### A table of crystals that contain magnesium with mean nearest-neighbour distance and density

Here are 15 crystals that contain magnesium. We calculated their mean nearest-neighbour distance and density with HSE06, using the unnamed code. One column doesn't come from the calculations: the mean atomic mass. You get that from the formula.

| crystal | structure | mean nearest-neighbour distance (Å) | density (g/cm³) | mean atomic mass (u) |
|---|---|---|---|---|
| MgZnSi | half-Heusler | 2.64 | 3.450 | 39.26 |
| MgZnO2 | P3m1 | 1.97 | 4.255 | 30.42 |
| Sr2MgSb2 | Cmc2_1 | 3.05 | 4.302 | 88.61 |
| Mg2InN | R-3m | 2.39 | 4.308 | 44.36 |
| Y3Mg2In | P-3m1 | 3.21 | 4.408 | 71.69 |
| MgZnGe2As4 | I-4 | 2.46 | 4.670 | 66.83 |
| MgCdTe2 | Cm | 2.81 | 4.712 | 97.98 |
| MgGeSe3 | R-3 | 2.56 | 4.964 | 66.77 |
| MgCd3Se4 | P-43m | 2.61 | 4.967 | 84.68 |
| Mg2CdHgTe4 | P3m1 | 2.82 | 5.234 | 109.00 |
| MgAg2GeTe4 | I-42m | 2.68 | 5.319 | 102.88 |
| MgCd5Te6 | Pm | 2.83 | 5.332 | 112.66 |
| MgZr3 | I4/mmm | 3.13 | 5.510 | 74.49 |
| La2MgMnO6 | R-3 | 2.01 | 6.505 | 45.31 |
| MgMnW2O8 | P2 | 1.87 | 7.064 | 47.91 |

The mean nearest-neighbour distance runs from 1.87 Å for MgMnW2O8 up to 3.21 Å for Y3Mg2In. Put the mean atomic mass next to the mean nearest-neighbour distance. Mostly, when one goes up, so does the other. The trend isn't perfect. Compare MgAg2GeTe4 with Y3Mg2In. Mean atomic mass: 102.88 u and 71.69 u. Mean nearest-neighbour distance: 2.68 Å and 3.21 Å. So MgAg2GeTe4 has the higher mean atomic mass, but its mean nearest-neighbour distance is smaller.